Below you'll find volume per atom and degree of spin polarisation near the Fermi level for 12 crystals that contain gallium. These are calculated values (PBEsol, run in the unnamed plane-wave code). The mean atomic mass column comes straight from the formula, not from the calculations.

```
crystal	volume per atom (Å³)	degree of spin polarisation (%)	mean atomic mass (u)
GaFe2Co (F-43m)	11.192	34.3	60
CrGaCo2 (Heusler)	11.230	94.8	60
La2GaFeO6 (P4/mmm)	11.253	65.1	50
Ca2GaOsO6 (Fm-3m)	11.429	7.6	44
GaFe6Ge2 (P-62m)	11.855	43.2	61
MnGaFeAs (P2_1)	12.566	54.8	64
MnGaPt (P6_3/mmc)	14.205	30.8	107
MnGaPt2 (Heusler)	14.424	18.0	129
NbMnGa2 (Pmn2_1)	14.526	3.4	72
ErGa3 (Cu3Au type)	18.047	84.7	94
Ga2FeS4 (P-42m)	20.122	100.0	46
TbYGa4 (P6/mmm)	20.198	70.8	88
```

Ga2FeS4 has the highest degree of spin polarisation near the Fermi level in the table (100.0 %), and NbMnGa2 has the lowest degree of spin polarisation near the Fermi level (3.4 %). As far as this table goes, the mean atomic mass doesn't follow the degree of spin polarisation near the Fermi level in any consistent way. Averaged over the 4 crystals that contain manganese, the degree of spin polarisation near the Fermi level is 26.8 %, compared with 62.6 % for the others.